Table of minimum direct gap, effective electron mass and effective hole mass for crystals that contain beryllium

Using GPAW with TASK, we calculated the minimum direct gap, effective electron mass and effective hole mass of 7 crystals that contain beryllium. Here are the numbers. All calculations start from structures relaxed with PBEsol. Not every crystal here is known to be makeable. Calculations like these cannot show that, and some exist only on paper.

| crystal | structure | minimum direct gap (eV) | electron mass (mₑ) | hole mass (mₑ) |
|---|---|---|---|---|
| BeHg2Te2S | Imm2 | 0.58 | 0.1 | 0.165 |
| ZnBeCdTe3 | P3m1 | 2.49 | 0.2 | 0.338 |
| Be2Cd2TeSe3 | P3m1 | 2.52 | 0.2 | 0.434 |
| BeCd2SeS2 | Imm2 | 3.10 | 0.2 | 0.439 |
| BeTe | zinc blende | 4.71 | 0.3 | 0.283 |
| BeSe | zinc blende | 6.41 | 0.3 | 0.380 |
| BeO | wurtzite | 9.89 | 0.6 | 1.076 |

Of all the crystals listed, BeO has the largest minimum direct gap at 9.89 eV, while BeHg2Te2S has the smallest at 0.58 eV. Broadly speaking, the crystals whose minimum direct gap is larger are also the ones whose effective electron mass is larger.